We calculated volume per atom and formation energy for 7 crystals of three elements. All values come from PBE calculations carried out in VASP.

```
crystal            volume per atom (Å³)  formation energy (eV/atom)
In3Ag4Sn (Pmm2)                   22.10                       -0.01
Mg4Zn9Cr (C2/m)                   17.16                       -0.04
Lu2Al3Fe (R-3m)                   18.36                       -0.42
Al2Ga2Pd7 (P-6m2)                 15.86                       -0.60
Hf3NbC4 (R-3m)                    12.19                       -0.93
ErNiAs (P6_3/mmc)                 17.85                       -1.05
ZrHfN2 (P-3m1)                    11.91                       -1.72
```

The highest formation energy in the table belongs to In3Ag4Sn (-0.01 eV/atom), the lowest to ZrHfN2 (-1.72 eV/atom). There is a general tendency for a larger volume per atom to go with a higher formation energy. The tendency does not hold for ErNiAs and Al2Ga2Pd7. Although the volume per atom of ErNiAs is larger (17.85 Å³ compared with 15.86 Å³), its formation energy of -1.05 eV/atom is lower than the -0.60 eV/atom of Al2Ga2Pd7.